Table of elastic constant C12, formation energy, elastic constant C44 and elastic constant C11 for crystals of space group Im-3m

The table below lists elastic constant C12, formation energy, elastic constant C44 and elastic constant C11 for 8 crystals of space group Im-3m, all calculated with PET-OMat-S in UPET.

```
crystal    C12 (GPa)  formation energy (eV/atom)  C44 (GPa)  C11 (GPa)
Cd7Pd3          52.4                       -0.20       3.41         79
Y3ScHg4         53.4                       -0.49      36.07         89
Y3ScAu4         73.1                       -0.85      32.50        110
Hf4Ni7Ge6      125.3                       -0.58      55.88        230
Ti5W3          141.9                        0.08      35.06        183
V3Mo5          154.0                       -0.11      52.57        379
Ta5W3          180.7                       -0.06      44.86        298
PtRu7          353.4                        0.59     149.99          6
```

Crystals with a higher formation energy tend to have a higher elastic constant C12 as well. Cd7Pd3 runs against this tendency: its formation energy of -0.20 eV/atom is higher than that of Y3ScAu4 (-0.85 eV/atom), yet its elastic constant C12, 52.4 GPa, is lower than the 73.1 GPa of Y3ScAu4. PtRu7 shows the highest formation energy in the table (0.59 eV/atom), while Y3ScAu4 shows the lowest (-0.85 eV/atom).